**Table of defect formation energy, density of states near the Fermi level and outward shift of the neighbours: silver vacancies**

Here you will find 14 silver vacancies together with their defect formation energy, density of states near the Fermi level and outward shift of the neighbours. Every value comes from a PBE calculation run in VASP.

```json
[
  {"crystal": "KAgMo2C2", "crystal structure": "P-6m2", "defect": "Ag vacancy, cell of 23 atoms", "defect formation energy (eV)": 1.354, "DOS within 0.4 eV of the Fermi level (states/eV per atom)": 0.624, "mean outward shift of neighbours (Å)": 0.056},
  {"crystal": "Li2AgSn", "crystal structure": "F-43m", "defect": "Ag vacancy, cell of 31 atoms", "defect formation energy (eV)": 1.124, "DOS within 0.4 eV of the Fermi level (states/eV per atom)": 0.296, "mean outward shift of neighbours (Å)": -0.092},
  {"crystal": "Ag2O", "crystal structure": "CdI2 type", "defect": "Ag vacancy, cell of 26 atoms", "defect formation energy (eV)": 1.226, "DOS within 0.4 eV of the Fermi level (states/eV per atom)": 0.619, "mean outward shift of neighbours (Å)": 0.150},
  {"crystal": "AlAg3", "crystal structure": "Cu3Au type", "defect": "Ag vacancy, cell of 31 atoms", "defect formation energy (eV)": 0.650, "DOS within 0.4 eV of the Fermi level (states/eV per atom)": 0.333, "mean outward shift of neighbours (Å)": -0.055},
  {"crystal": "AgW3", "crystal structure": "P2/m", "defect": "Ag vacancy, cell of 23 atoms", "defect formation energy (eV)": 0.884, "DOS within 0.4 eV of the Fermi level (states/eV per atom)": 0.694, "mean outward shift of neighbours (Å)": -0.052},
  {"crystal": "SrAg2", "crystal structure": "Imma", "defect": "Ag vacancy, cell of 23 atoms", "defect formation energy (eV)": 0.732, "DOS within 0.4 eV of the Fermi level (states/eV per atom)": 0.406, "mean outward shift of neighbours (Å)": 0.002},
  {"crystal": "CaAg2P2", "crystal structure": "I4/mmm", "defect": "Ag vacancy, cell of 24 atoms", "defect formation energy (eV)": -0.326, "DOS within 0.4 eV of the Fermi level (states/eV per atom)": 0.276, "mean outward shift of neighbours (Å)": -0.081},
  {"crystal": "LiAlAg2", "crystal structure": "Heusler", "defect": "Ag vacancy, cell of 31 atoms", "defect formation energy (eV)": 0.928, "DOS within 0.4 eV of the Fermi level (states/eV per atom)": 0.297, "mean outward shift of neighbours (Å)": -0.078},
  {"crystal": "AgPb", "crystal structure": "CsCl type", "defect": "Ag vacancy, cell of 31 atoms", "defect formation energy (eV)": 0.035, "DOS within 0.4 eV of the Fermi level (states/eV per atom)": 0.400, "mean outward shift of neighbours (Å)": -0.038},
  {"crystal": "Ag3Pd", "crystal structure": "Cu3Au type", "defect": "Ag vacancy, cell of 31 atoms", "defect formation energy (eV)": 1.116, "DOS within 0.4 eV of the Fermi level (states/eV per atom)": 0.296, "mean outward shift of neighbours (Å)": -0.033},
  {"crystal": "ZnAg3", "crystal structure": "Cmmm", "defect": "Ag vacancy (next to 10 Ag and 2 Zn), cell of 31 atoms", "defect formation energy (eV)": 0.620, "DOS within 0.4 eV of the Fermi level (states/eV per atom)": 0.271, "mean outward shift of neighbours (Å)": -0.043},
  {"crystal": "Ti2Ag", "crystal structure": "I4/mmm", "defect": "Ag vacancy, cell of 26 atoms", "defect formation energy (eV)": 1.368, "DOS within 0.4 eV of the Fermi level (states/eV per atom)": 0.817, "mean outward shift of neighbours (Å)": -0.017},
  {"crystal": "NaAg2", "crystal structure": "cubic Laves", "defect": "Ag vacancy, cell of 23 atoms", "defect formation energy (eV)": 0.711, "DOS within 0.4 eV of the Fermi level (states/eV per atom)": 0.286, "mean outward shift of neighbours (Å)": -0.012},
  {"crystal": "Ag5Pb2O6", "crystal structure": "P-31m", "defect": "Ag vacancy (6-fold site), cell of 25 atoms", "defect formation energy (eV)": 0.474, "DOS within 0.4 eV of the Fermi level (states/eV per atom)": 0.095, "mean outward shift of neighbours (Å)": 0.121}
]
```

For these crystals, defect formation energy and outward shift of the neighbours vary largely independently of each other. Among the crystals in the table, the Ag vacancy in Ag2O has the largest outward shift of the neighbours at 0.150 Å, and the Ag vacancy in Li2AgSn has the smallest at −0.092 Å. For the defect energies, the defects are neutral and atoms are taken from or returned to the pure elements.